**Gap between filled and empty levels and defect formation energy of point defects in crystals that contain calcium**

The table lists the gap between filled and empty levels and defect formation energy of 19 point defects in crystals that contain calcium. All values were calculated with r2SCAN in VASP.

<table>
<tr><th>crystal</th><th>crystal structure</th><th>defect</th><th>gap between filled and empty levels (eV)</th><th>defect formation energy (eV)</th></tr>
<tr><td>Ca3AsCl3</td><td>Pm-3m</td><td>Cl interstitial, cell of 29 atoms</td><td>0.000</td><td>−0.4</td></tr>
<tr><td>Ca3As2P</td><td>P-62m</td><td>As-on-P antisite, cell of 36 atoms</td><td>0.147</td><td>0.0</td></tr>
<tr><td>CaCl2O4</td><td>–</td><td>O vacancy, sheet, cell of 27 atoms</td><td>3.208</td><td>0.3</td></tr>
<tr><td>CaF2</td><td>fluorite</td><td>F vacancy, cell of 23 atoms</td><td>1.061</td><td>0.7</td></tr>
<tr><td>CaCl2</td><td>Pnnm</td><td>Cl vacancy, cell of 23 atoms</td><td>1.048</td><td>0.9</td></tr>
<tr><td>CaB6</td><td>Pm-3m</td><td>Ca vacancy, cell of 55 atoms</td><td>0.000</td><td>2.0</td></tr>
<tr><td>CaLiP</td><td>P-62m</td><td>Li vacancy, cell of 26 atoms</td><td>0.000</td><td>2.3</td></tr>
<tr><td>Sr3CaSi8</td><td>R32</td><td>Si interstitial, cell of 25 atoms</td><td>0.000</td><td>2.5</td></tr>
<tr><td>CaAgAs</td><td>P-62m</td><td>As vacancy (next to 6 Ag and 3 Ca), cell of 26 atoms</td><td>0.000</td><td>2.5</td></tr>
<tr><td>SrCaAsI</td><td>Pmm2</td><td>Ca vacancy, cell of 31 atoms</td><td>1.134</td><td>2.7</td></tr>
<tr><td>Ca3Ag3SbAs2</td><td>P-62m</td><td>Ca vacancy, cell of 26 atoms</td><td>0.000</td><td>3.5</td></tr>
<tr><td>BaCaAu2Sb2</td><td>P-3m1</td><td>Ca vacancy, cell of 23 atoms</td><td>0.000</td><td>3.5</td></tr>
<tr><td>CaFeSeO</td><td>Pnma</td><td>Fe interstitial, cell of 33 atoms</td><td>0.411</td><td>3.5</td></tr>
<tr><td>CaZnF4</td><td>I4_1/a</td><td>Cu interstitial, cell of 25 atoms</td><td>0.249</td><td>4.4</td></tr>
<tr><td>Ca3Zn2Cu2P4</td><td>P-3m1</td><td>P vacancy (3-fold site), cell of 32 atoms</td><td>0.000</td><td>4.6</td></tr>
<tr><td>CaMo2PbO8</td><td>I-4</td><td>Ca-on-Mo antisite (site 2 of 2), cell of 24 atoms</td><td>1.878</td><td>4.8</td></tr>
<tr><td>Ca3PI3</td><td>I4_132</td><td>P vacancy, cell of 27 atoms</td><td>0.000</td><td>4.8</td></tr>
<tr><td>Ba3CaCl4F4</td><td>I4mm</td><td>Cl vacancy (13-fold site), cell of 23 atoms</td><td>0.835</td><td>4.9</td></tr>
<tr><td>CaCrF4</td><td>I4/mcm</td><td>F vacancy, cell of 23 atoms</td><td>1.319</td><td>6.1</td></tr>
</table>

No crystal in the table has a defect formation energy above that of the F vacancy in CaCrF4, which is 6.1 eV. No crystal has one below that of the Cl interstitial in Ca3AsCl3, which is −0.4 eV. For these crystals, knowing the defect formation energy does not help to guess the gap between filled and empty levels. Group the crystals by whether they contain chlorine. There are 4 that do, with a mean defect formation energy of 1.4 eV. The others have a mean defect formation energy of 3.2 eV. We consider neutral defects only. The defect energies refer to exchange of atoms with the pure elements.